Crystals of space group P6_3/mmc that contain chromium: density and volume per atom

The table lists the density and volume per atom of 6 crystals of space group P6_3/mmc that contain chromium. The values were calculated with PBEsol in the unnamed code. Unlike the other values, the mean atomic mass follows directly from the formula.

| crystal | density (g/cm³) | volume per atom (Å³) | mean atomic mass (u) |
|---|---|---|---|
| Cr2GaC | 7.17 | 10.75 | 46.43 |
| Cr | 7.53 | 11.47 | 52.00 |
| Cr2GeC | 7.24 | 10.82 | 47.16 |
| AlCr2C | 5.50 | 10.78 | 35.75 |
| Cr2AlC | 5.50 | 10.79 | 35.75 |
| CrO2 | 4.39 | 10.59 | 28.00 |

The volume per atom and the mean atomic mass tend to rise together. A larger volume per atom usually goes with a higher mean atomic mass. Compare Cr2AlC and Cr2GaC. The volume per atom is 10.79 Å³ for Cr2AlC and 10.75 Å³ for Cr2GaC. The mean atomic mass is 35.75 u for Cr2AlC and 46.43 u for Cr2GaC. So Cr2AlC has the larger volume per atom but the lower mean atomic mass. A similar volume per atom does not mean a similar mean atomic mass. Cr2GaC and AlCr2C have a volume per atom of 10.75 Å³ and 10.78 Å³, but a mean atomic mass of 46.43 u and 35.75 u. Among these crystals, the volume per atom is largest for Cr and smallest for CrO2. The values are 11.47 Å³ and 10.59 Å³.